## Crystals that contain oxygen: band gap and volume per atom

For 11 crystals that contain oxygen, the band gap and volume per atom were calculated with LDA in VASP and are given in the table. Mean atomic mass comes from the formula alone, not from the calculations.

```
crystal	mean atomic mass (u)	band gap (eV)	volume per atom (Å³)
Ca2ZrTiS2O4 (I4mm)	34.7	2.16	15.7
Gd2O3 (P-3m1)	72.5	2.79	13.5
K2TaBiO6 (P4/mmm)	56.4	0.00	13.4
PbSbAsO6 (P312)	55.5	1.90	13.3
ScAuO2 (P6_3/mmc)	68.5	1.77	13.2
Sr2AgSbO6 (I4/m)	50.1	0.81	12.9
Sr3CaZn2W2O12 (P1)	49.7	2.96	11.9
Mg2PbO4 (spinel)	45.7	0.68	11.6
Zr3TiO8 (I-42m)	37.5	3.37	10.7
ZrGeO4 (Pmmn)	38.0	1.29	10.2
Mg2VO4 (spinel)	23.4	0.00	10.0
```

No clear link between band gap and volume per atom appears here. Band gaps from LDA are usually smaller than measured ones. Calculations with LDA usually underestimate volumes slightly. The densities are therefore slightly too high.